### Calculated distance to the site's neighbours and maximum gap near the Fermi level of point defects in crystals that contain bismuth

The table below gives calculated values of the distance to the site's neighbours and maximum gap near the Fermi level for 13 point defects in crystals that contain bismuth. All calculations used r2SCAN as implemented in VASP.

```
crystal,crystal structure,defect,mean distance to neighbours (Å),max. gap near the Fermi level (eV)
BiVO4,I4_1/amd,"Nb-doped, cell of 36 atoms",1.8403,2.57
Na3BiO4,P2/c,"Ge-doped, cell of 32 atoms",1.9353,2.12
AlFeBi2O6,R3,"Sn-doped, cell of 40 atoms",2.1656,1.37
Na3BiSe4,I-43m,"Ge-doped, cell of 32 atoms",2.3702,1.40
Bi2SeO2,I4/mmm,"Pd-doped, cell of 25 atoms",2.5281,1.20
Bi2S2O,–,"12.5% P, sheet",2.5696,0.99
HfCoBi,half-Heusler,"Fe-doped, cell of 24 atoms",2.6801,0.55
CaMg2Bi2,P-3m1,"Li-doped, cell of 30 atoms",2.9182,1.16
SnBiSbSe4,–,"Cd-doped, sheet, cell of 28 atoms",2.9212,0.72
ScBiSO2,P-6m2,"P-doped, cell of 30 atoms",2.9806,1.78
BaMg2Bi2,P-3m1,"Te-doped, cell of 30 atoms",3.0068,1.10
Li2Mg2BiAs,P-4m2,"Cd-doped, cell of 24 atoms",3.0615,0.87
Bi2TeO2,I4/mmm,"Se-doped, cell of 25 atoms",3.7144,0.30
```

Of all entries, Se-doped Bi2TeO2 has the largest distance to the site's neighbours (3.7144 Å) and Nb-doped BiVO4 the smallest (1.8403 Å). Across the table, distance to the site's neighbours and maximum gap near the Fermi level broadly move in opposite directions. Exceptions do occur. P-doped ScBiSO2 has a larger distance to the site's neighbours than Bi2S2O with 12.5% P (2.9806 Å against 2.5696 Å), yet its maximum gap near the Fermi level is larger (1.78 eV against 0.99 eV).